Calculated outward shift of the neighbours and maximum shift of a host atom for aluminium vacancies in crystals that contain antimony

We have now calculated the outward shift of the neighbours and maximum shift of a host atom for 14 aluminium vacancies in crystals that contain antimony, using PBE in VASP 6.6.1, and the results are collected in the table.

\begin{tabular}{lrrrr}
\hline
crystal & crystal structure & defect & mean outward shift of neighbours (Å) & max. shift of a host atom (Å) \\
\hline
Al5Ga3Sb4P4 & R3m & Al vacancy (site 3 of 5), cell of 47 atoms & -0.494 & 2.077 \\
Al6SbAs5 & P3m1 & Al vacancy (site 4 of 6), cell of 35 atoms & -0.248 & 0.558 \\
AlGaSbAs & Pmm2 & Al vacancy, cell of 31 atoms & -0.291 & 0.482 \\
Al2GaSb2As & Cm & Al vacancy (site 1 of 4), cell of 23 atoms & -0.285 & 0.366 \\
Al2SbAs & P3m1 & Al vacancy (next to 1 As and 3 Sb), cell of 35 atoms & -0.311 & 0.365 \\
AlGa2Sb3 & P3m1 & Al vacancy, cell of 23 atoms & -0.277 & 0.360 \\
AlGa3Sb4 & P-43m & Al vacancy, cell of 31 atoms & -0.357 & 0.357 \\
Al4Sb2AsP & R3m & Al vacancy (next to 1 As and 3 Sb), cell of 31 atoms & -0.284 & 0.339 \\
Al3Ga2Sb5 & Cm & Al vacancy (site 2 of 3), cell of 29 atoms & -0.283 & 0.336 \\
AlBSbP & Pmm2 & Al vacancy, cell of 31 atoms & -0.187 & 0.323 \\
Al5Ga3Sb8 & Cm & Al vacancy (site 3 of 4), cell of 31 atoms & -0.233 & 0.303 \\
Al4GaSb5 & Cm & Al vacancy (site 1 of 4), cell of 29 atoms & -0.256 & 0.289 \\
Al4InSb5 & R3m & Al vacancy (site 2 of 4), cell of 29 atoms & -0.219 & 0.273 \\
Al2Ga3SbAs4 & R3m & Al vacancy (next to 4 As), cell of 29 atoms & -0.149 & 0.195 \\
\hline
\end{tabular}

Where the outward shift of the neighbours is larger, the maximum shift of a host atom is usually smaller. Compare the Al vacancy in Al6SbAs5 with the Al vacancy in AlGa3Sb4. The outward shift of the neighbours is larger for the Al vacancy in Al6SbAs5 (-0.248 Å against -0.357 Å), but the maximum shift of a host atom of the Al vacancy in Al6SbAs5 is larger (0.558 Å against 0.357 Å). Of the crystals in the table, the Al vacancy in Al2Ga3SbAs4 has the largest outward shift of the neighbours, at -0.149 Å, and the Al vacancy in Al5Ga3Sb4P4 the smallest, at -0.494 Å.